Listed here are 10 single layers together with their ionisation energy, electron affinity and band gap, which were obtained from rVV10 calculations in Quantum ESPRESSO. Before these calculations, the structures had been relaxed with PBE+D3(BJ).

| crystal | ionisation energy (eV) | electron affinity (eV) | band gap (eV) |
|---|---|---|---|
| HfSeS | 5.8 | 5.04 | 0.78 |
| PtS2 | 6.5 | 4.71 | 1.80 |
| MoS2 | 6.1 | 4.27 | 1.79 |
| WMoS4 | 5.9 | 4.15 | 1.79 |
| GaSe | 6.0 | 4.05 | 1.93 |
| PbI2 | 6.4 | 3.96 | 2.44 |
| WS2 | 5.8 | 3.87 | 1.94 |
| ZrHfO4 | 8.0 | 3.52 | 4.48 |
| MgCl2 | 8.3 | 2.34 | 5.96 |
| ZrP2H2O6 | 6.6 | 2.29 | 4.34 |

Despite nearly equal ionisation energy (6.5 eV for PtS2, 6.6 eV for ZrP2H2O6), these two crystals differ clearly in band gap (1.80 eV and 4.34 eV). Crystals with a higher ionisation energy tend to have a larger band gap as well. An exception is MoS2: its ionisation energy (6.1 eV) is higher than that of WS2 (5.8 eV), yet its band gap, 1.79 eV, is smaller than that of WS2 (1.94 eV). Averaged over the 5 entries that contain sulfur, the ionisation energy is 6.0 eV, whereas the remaining crystals average 7.1 eV.